The elastic constant C44 and Debye temperature of 20 crystals that contain cadmium were calculated with PET-OMAD-S, using UPET, and are collected in the table.

```
crystal                C44 (GPa)  elastic Debye temperature (K)
Cd2TeS (P3m1)               8.75                          161.4
Mg2Cd6Se5S3 (R3m)          37.47                          286.8
BeCdSeS (R3m)              22.95                          291.0
Cd5HgSeS5 (P3m1)           13.35                          192.7
TiCdAs2 (R3m)               6.78                          175.2
CdPdF6 (R-3)               29.68                          247.7
CdAg2SiSe4 (I-42m)         20.65                          190.1
CdSnPbSe3 (P3m1)           30.35                          200.8
HgCdTe2 (R3m)               8.70                          127.8
CdSnF6 (R-3)               26.75                          233.7
CdTe (wurtzite)            11.59                          154.5
LaCdGe (P6_3mc)            44.07                          256.8
CdPb4Te5 (I4/m)             9.43                          161.9
CdGeAs2 (I-42d)            33.87                          247.0
Cd4Te3Se (P-4m2)           19.54                          161.1
Cd7Pt3 (Im-3m)             13.37                          151.3
MgCdGe (half-Heusler)      26.38                          252.5
CaCd (CsCl type)           29.94                          226.6
Zn3Cd3HgSe7 (R3m)          17.25                          205.1
GaIn3Cd2O8 (R-3m)          38.66                          338.7
```

The lowest elastic constant C44 in the table is that of TiCdAs2 (6.78 GPa), and the highest elastic constant C44 is that of LaCdGe (44.07 GPa). For the majority of entries, a higher Debye temperature is accompanied by a higher elastic constant C44. The tendency does not hold for BeCdSeS relative to CdSnPbSe3: with 291.0 K against 200.8 K, BeCdSeS has the higher Debye temperature, but its elastic constant C44 of 22.95 GPa is lower than that of CdSnPbSe3, 30.35 GPa.